Maximum shift of a host atom and gap between filled and empty levels of oxygen interstitials: calculated values

Using GPAW with PBEsol, I calculated the maximum shift of a host atom and gap between filled and empty levels of 9 oxygen interstitials, and these are the values.

| crystal | crystal structure | defect | max. shift of a host atom (Å) | gap between filled and empty levels (eV) |
|---|---|---|---|---|
| GeO2 | P3_221 | O interstitial, cell of 28 atoms | 0.53 | 2.26 |
| Ge | P6_3/mmc | O interstitial, +1.2% biaxial strain in the (0001) plane, cell of 37 atoms | 0.42 | 0.00 |
| Si3Ge | P-4m2 | O interstitial, cell of 33 atoms | 0.43 | 0.50 |
| SiGe7 | Cmm2 | O interstitial, cell of 33 atoms | 0.52 | 0.05 |
| SiGeO4 | P-42_1m | O interstitial, cell of 25 atoms | 0.69 | 2.89 |
| TiO2 | P4_2/mnm | O interstitial, cell of 25 atoms | 0.87 | 2.10 |
| ZrSiC2 | R3m | O interstitial, cell of 29 atoms | 0.55 | 0.92 |
| S | P3_121 | O interstitial, cell of 25 atoms | 0.81 | 1.87 |
| Bi2SeO2 | I4/mmm | O interstitial, cell of 26 atoms | 0.62 | 0.29 |

- The O interstitial in TiO2 has the largest maximum shift of a host atom in the table (0.87 Å), and the O interstitial in Ge has the smallest maximum shift of a host atom (0.42 Å).
- Most crystals with a larger gap between filled and empty levels also have a larger maximum shift of a host atom.
- An exception to this tendency: the O interstitial in GeO2 has a gap between filled and empty levels of 2.26 eV, above the 1.87 eV of the O interstitial in S, but its maximum shift of a host atom (0.53 Å) is smaller than that of the O interstitial in S (0.81 Å).
- Taking the 5 crystals that contain germanium separately, I get a mean maximum shift of a host atom of 0.52 Å. The other crystals average 0.71 Å.